For this exercise, the minimum direct gaps of 10 crystals of space group P-4m2 were calculated with LDA, using Quantum ESPRESSO 7.5, and collected in the table below. The calculations started from structures that had been relaxed with PBEsol. We obtained the mean atomic mass from the formula of each crystal, not from the calculations.

\begin{tabular}{lrr}
\hline
crystal & minimum direct gap (eV) & mean atomic mass (u) \\
\hline
Zr3HfO8 & 4.08 & 48 \\
Mg2SeS & 2.60 & 40 \\
HfSiO4 & 2.33 & 45 \\
HfTi3O8 & 2.30 & 38 \\
HfSnO4 & 1.98 & 60 \\
HfGeO4 & 1.11 & 53 \\
AlGa3As2P2 & 1.04 & 56 \\
GaAlAs2 & 0.92 & 62 \\
Ga2AsP & 0.90 & 61 \\
AlInAs2 & 0.41 & 73 \\
\hline
\end{tabular}

Of all entries, Zr3HfO8 had the largest minimum direct gap (4.08 eV) and AlInAs2 the smallest minimum direct gap (0.41 eV). Crystals with a higher mean atomic mass mostly had a smaller minimum direct gap, though the tendency was not strict. One exception was Zr3HfO8. Its mean atomic mass of 48 u was higher than the 38 u of HfTi3O8, but its minimum direct gap of 4.08 eV was larger than the 2.30 eV of HfTi3O8. With only one element exchanged for its heavier group partner at each step, the minimum direct gap did not move consistently: HfSiO4 2.33 eV, HfGeO4 1.11 eV, HfSnO4 1.98 eV. For the 4 entries that contain arsenic, the mean minimum direct gap came to 0.82 eV, whereas the other entries gave 2.40 eV.